**Computed mean nearest-neighbour distance, elastic constant C12, Young's modulus and elastic constant C44 for a set of crystals of space group I4/mcm**

We report the mean nearest-neighbour distance, elastic constant C12, Young's modulus and elastic constant C44 of 17 crystals of space group I4/mcm, calculated at the PET-OMat-S level with UPET.

| crystal | mean nearest-neighbour distance (Å) | C12 (GPa) | Young's modulus (GPa) | C44 (GPa) |
|---|---|---|---|---|
| TlSe | 2.93 | 13 | 20.4 | 4.89 |
| KPb2Br5 | 3.05 | 16 | 18.6 | 5.41 |
| La3In4Cl | 3.04 | 19 | 79.1 | 36.97 |
| NaGaS2 | 2.51 | 33 | 35.5 | 11.11 |
| Tl2Pt | 2.95 | 49 | 47.9 | 9.92 |
| PtPb2 | 2.99 | 59 | 35.8 | 7.46 |
| CrCdF4 | 2.09 | 63 | 84.5 | 29.60 |
| CuSi2 | 2.45 | 68 | 51.4 | 7.09 |
| CoGe2 | 2.52 | 72 | 169.5 | 41.94 |
| Mn2P | 2.31 | 83 | 182.2 | 66.54 |
| AlPd3 | 2.58 | 87 | 123.2 | 53.23 |
| Al3Mo5 | 2.58 | 113 | 237.7 | 70.94 |
| CrFe4SiB2 | 2.12 | 125 | 292.6 | 130.53 |
| Al2Pt | 2.64 | 142 | 87.8 | 21.86 |
| VMo4Si2Ge | 2.53 | 157 | 281.9 | 95.30 |
| Ta2Pt | 2.70 | 199 | 252.7 | 97.48 |
| Ta2Ir | 2.70 | 229 | 191.8 | 65.21 |

Ta2Ir shows the highest elastic constant C12 of the set (229 GPa). At the other end lies TlSe, with 13 GPa. A higher elastic constant C12 is, for the most part, accompanied by a higher Young's modulus. Comparing Ta2Ir with CrFe4SiB2 illustrates a departure from the trend. With an elastic constant C12 of 229 GPa against 125 GPa, Ta2Ir might be expected to follow the pattern, yet its Young's modulus of 191.8 GPa is lower than the 292.6 GPa found for CrFe4SiB2.